For this part of the work we calculated the lattice parameter a, density and maximum zone-centre phonon frequency without LO shift of 18 crystals with the rock-salt structure, using PET-MAD-S 1.6 as implemented in UPET, and the results are collected in the table below. No calculation stands behind the mean atomic mass, which we obtained from the formula of each crystal.

```
crystal,a (Å),density (g/cm³),"max. phonon at Γ, no LO shift (cm⁻¹)",mean atomic mass (u)
CuO,4.181,7.2,375,39.8
MoC,4.369,8.6,342,54.0
ScP,5.325,3.3,291,38.0
VO,4.164,6.2,257,33.5
ScSe,5.454,5.1,249,62.0
ScAs,5.484,4.8,223,59.9
ScSb,5.895,5.4,202,83.4
AgF,4.924,7.1,202,63.4
SrS,6.049,3.6,188,59.8
ScBi,6.021,7.7,180,127.0
RbF,5.623,3.9,160,52.2
KCl,6.288,2.0,147,37.3
YBi,6.324,7.8,133,148.9
RbCl,6.613,2.8,119,60.5
LuBi,6.181,10.8,107,192.0
InSb,6.077,7.0,97,118.3
AgBr,5.795,6.4,78,93.9
CsI,7.770,3.7,62,129.9
```

As the lattice parameter a becomes larger, the maximum zone-centre phonon frequency without LO shift generally becomes lower, though a few crystals may depart from this pattern. Against this trend, KCl combines a larger lattice parameter a than AgBr (6.288 Å versus 5.795 Å) with a maximum zone-centre phonon frequency without LO shift that is higher (147 cm⁻¹ versus 78 cm⁻¹). The lattice parameter a ranges from 4.164 Å for VO up to 7.770 Å for CsI.